Here are 9 crystals of space group P3m1. The columns show minimum direct gaps. These are calculated values. The method is PBE0, and the program is VASP. The crystal structures were relaxed beforehand with LDA. The mean atomic mass comes straight from the chemical formula. It is not part of the calculations.

```
crystal  minimum direct gap (eV)  mean atomic mass (u)
Mg2SeS                     4.571                  39.9
TiSi7C8                    3.002                  21.3
La3ScO6                    5.864                  55.8
Ga3As2P                    2.556                  65.0
ZnHgSe2                    1.076                 106.0
In3AsP2                    1.861                  80.2
Cd3TeS2                    1.504                  88.2
Si2Ge                      2.471                  42.9
GaInP2                     2.311                  61.6
```

The mean atomic mass and the minimum direct gap tend to move in opposite directions. A higher mean atomic mass usually comes with a smaller minimum direct gap. An exception is La3ScO6 compared with TiSi7C8. Its mean atomic mass is higher: 55.8 u versus 21.3 u. Its minimum direct gap is larger: 5.864 eV versus 3.002 eV.